For 9 crystals of space group I4/mmm that contain oxygen, the maximum atomic spin moments given below were computed with VASP at the r2SCAN level. Structural relaxation preceded the present calculations and was carried out with PBE. Unlike the other columns, the mean atomic mass is determined by the formula alone and not by the calculations.

```
crystal	max. spin moment of an atom (μB)	mean atomic mass (u)
Tb2BiO2	5.8	111.77
Sr2CrO4	2.0	41.60
Pr2CuO4	1.7	58.48
CrHg2O4	1.6	73.88
Ba3Ru2O7	1.6	60.51
La2NiO4	1.5	57.22
Sr3Ru2O7	1.5	48.08
Ca3Ru2O7	1.4	36.20
Sr2VO4	1.0	41.45
```

Among the crystals considered, Tb2BiO2 has the largest maximum atomic spin moment (5.8 μB), while Sr2VO4 has the smallest (1.0 μB). In general, the mean atomic mass is higher where the maximum atomic spin moment is larger, although the relation is not strict. A counterexample is given by Sr2CrO4 and CrHg2O4. With a maximum atomic spin moment of 2.0 μB, Sr2CrO4 exceeds CrHg2O4 (1.6 μB) in this respect, but its mean atomic mass, 41.60 u, is lower than the 73.88 u found for CrHg2O4.